Films with (001) faces: work function, density of states near the Fermi level and mean nearest-neighbour distance

Below are work function, density of states near the Fermi level and mean nearest-neighbour distance of 13 films with (001) faces. None of the values is measured. They were computed in SIESTA with PBE.

```
crystal	crystal structure	film	work function (eV)	DOS within 0.2 eV of the Fermi level (states/eV per atom)	mean nearest-neighbour distance (Å)
Na(001)	Pm-3n	4.1 Å	1.64	0.979	3.29
BaSi(001)	Cmcm	8.3 Å	2.07	0.910	2.90
MgZn(001)	C2/m	18.4 Å	3.14	0.341	2.77
Hf2Cu(001)	I4/mmm	16.8 Å	3.21	1.332	2.83
Mg2Zn(001)	C2/c	12.5 Å	3.38	0.332	2.92
PbBi(001)	–	13 Å, Pb at the surface	3.53	0.573	3.21
W(001)	bcc	14.3 Å	3.56	0.810	2.71
NiCu6(001)	C2/m	7.6 Å	4.27	0.448	2.50
Ni4W(001)	I4/m	7.1 Å	4.28	0.956	2.46
Cu2Ru(001)	I4/mmm	17.5 Å	4.44	0.927	2.56
VNi2(001)	Immm	7.5 Å	4.51	1.464	2.49
Ni2PtSi3(001)	–	8 Å, Pt at the surface	4.67	0.344	2.32
Pd(001)	–	10 Å, Pd at the surface	4.91	2.177	2.77
```

For mean nearest-neighbour distance, Na(001) leads with 3.29 Å. Ni2PtSi3(001) comes last with 2.32 Å. Sorting by work function roughly reverses the order by mean nearest-neighbour distance. The crystals with a larger work function mostly show a smaller mean nearest-neighbour distance. Pd(001) and Ni4W(001) form an exception. Pd(001) has a larger work function (4.91 eV against 4.28 eV). Its mean nearest-neighbour distance is larger all the same (2.77 Å against 2.46 Å).